I calculated the mean nearest-neighbour distance and density of states near the Fermi level of 15 films that contain zirconium with r2SCAN in the unnamed plane-wave code, and the results are in the table below.

```
crystal            crystal structure                     film  mean nearest-neighbour distance (Å)  DOS within 0.2 eV of the Fermi level (states/eV per atom)
Zr3MnCo2B3C3(100)                  –  10 Å, Mn at the surface                               1.8106                                                       0.42
ZrV2CN2(11-20)                  P3m1                    7.6 Å                               1.9605                                                       0.44
ZrTa3C4(010)                  P2_1/m                    4.8 Å                               2.1671                                                       0.49
Zr2TaN3(10-10)                     –   8 Å, Ta at the surface                               2.1872                                                       0.24
Zr3O2(10-11)                       –  12 Å, Zr at the surface                               2.1908                                                       0.49
Zr2HfN3(10-10)                     –   8 Å, Hf at the surface                               2.2176                                                       0.35
ZrHfC2(110)                   P4/mmm                    9.4 Å                               2.2809                                                       0.12
Zr2AlC(10-10)               P6_3/mmc                   14.2 Å                               2.4213                                                       0.47
Zr2Fe(101)                    I4/mcm                    4.2 Å                               2.4319                                                       1.16
Zr3Hf4TiSi8(001)                   –  12 Å, Ti at the surface                               2.5372                                                       0.55
Zr2Hf13Si10(101)                   –   8 Å, Zr at the surface                               2.5998                                                       0.75
ZrAlCu(001)                        –  11 Å, Al at the surface                               2.6717                                                       0.43
Zr2Cu(001)                    I4/mmm                   22.1 Å                               2.8369                                                       1.09
ZrAg(001)                     P4/nmm                   19.6 Å                               2.8970                                                       0.88
ZrHfAg(001)                        –  12 Å, Hf at the surface                               2.9760                                                       1.45
```

On the whole, the mean nearest-neighbour distance tends to be larger where the density of states near the Fermi level is higher. Compare ZrV2CN2(11-20) and ZrHfC2(110): the density of states near the Fermi level is higher for ZrV2CN2(11-20) (0.44 states/eV per atom, against 0.12 states/eV per atom), but the mean nearest-neighbour distance is smaller (1.9605 Å, against 2.2809 Å).

Of ZrTa3C4(010) and ZrAlCu(001), ZrTa3C4(010) has the higher density of states near the Fermi level, 0.49 states/eV per atom to 0.43 states/eV per atom, and still its mean nearest-neighbour distance (2.1671 Å) is smaller than that of ZrAlCu(001) (2.6717 Å). So this pair breaks the tendency too. The smallest mean nearest-neighbour distance belongs to Zr3MnCo2B3C3(100), at 1.8106 Å. The largest belongs to ZrHfAg(001), at 2.9760 Å.